This covers 10 point defects in crystals that contain tantalum. For each one the table gives gap between filled and empty levels and maximum atomic spin moment, calculated with LAK in VASP. All crystal structures come from an earlier relaxation with PBE.

```
crystal	crystal structure	defect	gap between filled and empty levels (eV)	max. spin moment of an atom (μB)
TaNbO5	Pm	Ta vacancy, cell of 27 atoms	0.00	0.9
Li2TaNbO6	R3	Hg-doped, cell of 40 atoms	0.00	0.2
Ta3VO10	Amm2	Ta vacancy (site 3 of 3), cell of 27 atoms	0.00	1.0
Sr2TaAlO6	Fm-3m	Al-on-Ta antisite, cell of 40 atoms	0.00	0.2
NaTa2AgS6	C2/m	W-doped, cell of 30 atoms	0.16	0.8
Lu2TaNbO8	P2	Ta-on-Lu antisite (site 1 of 2), cell of 24 atoms	0.18	0.6
LuYTa2O8	C2	Lu-on-Ta antisite (site 1 of 2), cell of 24 atoms	0.38	0.5
LiTaNbAgO6	C2	Nb interstitial, cell of 31 atoms	0.60	0.6
KLiTa2O6	Pmm2	Ta vacancy, cell of 29 atoms	0.93	0.5
LaTaO4	P2_1/c	Ta vacancy, cell of 23 atoms	1.18	0.4
```

I looked for a relation between maximum atomic spin moment and gap between filled and empty levels. In this table there isn't a clear one.